## Crystals with the half-Heusler structure: volume per atom and density

The table lists the volume per atom and density of 9 crystals with the half-Heusler structure, calculated with SevenNet-l3i5 in SevenNet 0.13.0. The mean atomic mass is not a calculated result. It follows directly from the chemical formula.

| crystal | volume per atom (Å³) | mean atomic mass (u) | density (g/cm³) |
|---|---|---|---|
| LiMgAs | 19.979 | 35.4 | 2.941 |
| DyPdBi | 25.400 | 159.3 | 10.414 |
| ScPtSb | 21.781 | 120.6 | 9.194 |
| HoPtBi | 25.381 | 189.7 | 12.409 |
| ScAuSn | 23.107 | 120.2 | 8.639 |
| AlCoRu | 15.452 | 62.3 | 6.698 |
| NiIrSi | 13.846 | 93.0 | 11.153 |
| ScNiSb | 19.043 | 75.1 | 6.552 |
| AlGaCo | 15.182 | 51.9 | 5.675 |

There is a general tendency for the mean atomic mass to be higher where the volume per atom is larger. The tendency does not hold for LiMgAs and NiIrSi. The volume per atom of LiMgAs, 19.979 Å³, is larger than that of NiIrSi, 13.846 Å³, but its mean atomic mass, 35.4 u, is lower than the 93.0 u of NiIrSi.